Results for crystals that contain molybdenum: c-axis Drude plasma energy, density of states near the Fermi level, density and volume per atom

We calculated the c-axis Drude plasma energy, density of states near the Fermi level, density and volume per atom of 13 crystals that contain molybdenum with PBEsol, using the unnamed plane-wave code. The results are collected in the table.

| crystal | c-axis Drude plasma energy (eV) | DOS within 0.2 eV of the Fermi level (states/eV per atom) | density (g/cm³) | volume per atom (Å³) |
|---|---|---|---|---|
| WMo (P4/nmm) | 7.49 | 0.5 | 14.98 | 15.51 |
| Ta2MoN3 (P-6m2) | 3.20 | 0.4 | 13.30 | 10.40 |
| WMoC (R3m) | 5.31 | 0.5 | 13.25 | 12.19 |
| Ta2NbMo3 (P4/mmm) | 7.55 | 0.6 | 12.61 | 16.30 |
| Rh3Mo (P-6m2) | 4.47 | 1.1 | 12.06 | 13.93 |
| TaWMoAs3 (R3) | 5.45 | 0.6 | 11.69 | 16.23 |
| TaMo5 (P4/mmm) | 7.26 | 0.5 | 11.67 | 15.66 |
| TaMoCS (P3m1) | 4.74 | 0.4 | 10.60 | 12.58 |
| NbMo5 (P4/mmm) | 7.53 | 0.6 | 10.13 | 15.65 |
| RuMoN (I-4m2) | 4.07 | 0.8 | 10.12 | 11.54 |
| Zr2Mo2CN (I-4m2) | 2.50 | 0.8 | 7.87 | 14.08 |
| MoP (WC type) | 6.13 | 0.4 | 7.46 | 14.13 |
| Ti3Cu2Mo (P4/mmm) | 3.66 | 1.2 | 7.01 | 14.47 |

The highest c-axis Drude plasma energy in the table was found for Ta2NbMo3, at 7.55 eV. The lowest c-axis Drude plasma energy was that of Zr2Mo2CN, at 2.50 eV. As a tendency, a higher c-axis Drude plasma energy went with a larger volume per atom in this table. WMoC and Ti3Cu2Mo went against the tendency. The c-axis Drude plasma energy was higher for WMoC (5.31 eV) than for Ti3Cu2Mo (3.66 eV), while the volume per atom of WMoC (12.19 Å³) was smaller than that of Ti3Cu2Mo (14.47 Å³). Another case that did not fit was WMo compared with TaWMoAs3. With 7.49 eV, WMo had the higher c-axis Drude plasma energy of the two (TaWMoAs3: 5.45 eV). Its volume per atom, however, was smaller, with 15.51 Å³ for WMo and 16.23 Å³ for TaWMoAs3. Averaged over the 3 crystals that contain nitrogen, the c-axis Drude plasma energy was 3.26 eV. For the remaining crystals the mean was 5.96 eV.